## Calculated band gap, mean nearest-neighbour distance, density and formation energy across crystals of space group C2/m

We run VASP 6.6.1 with r2SCAN+D3(BJ) on 7 crystals of space group C2/m and report their calculated band gap, mean nearest-neighbour distance, density and formation energy in the table.

| crystal | band gap (eV) | mean nearest-neighbour distance (Å) | density (g/cm³) | formation energy (eV/atom) |
|---|---|---|---|---|
| InSbTe3 | 0.0 | 2.97 | 6.457 | -0.257 |
| NbSnTe4 | 0.0 | 2.83 | 6.664 | -0.303 |
| Ga3Te2Se | 1.3 | 2.50 | 5.210 | -0.485 |
| Ga4In2Se9 | 0.0 | 2.56 | 5.772 | -0.561 |
| NbSbSe4 | 0.0 | 2.61 | 5.700 | -0.584 |
| NbSnSe4 | 0.0 | 2.62 | 5.903 | -0.643 |
| NbSnS4 | 0.0 | 2.49 | 4.328 | -0.842 |

Where the density is higher, the mean nearest-neighbour distance is usually larger too. An exception is NbSnTe4, whose density of 6.664 g/cm³ is higher than that of InSbTe3 (6.457 g/cm³), while its mean nearest-neighbour distance, 2.83 Å, is smaller than that of InSbTe3, 2.97 Å. Along the series NbSnS4 4.328 g/cm³, NbSnSe4 5.903 g/cm³, NbSnTe4 6.664 g/cm³, the density rises at each step down the group. At 6.664 g/cm³, the density of NbSnTe4 exceeds that of every other crystal here, and at 4.328 g/cm³, the density of NbSnS4 falls below all the rest.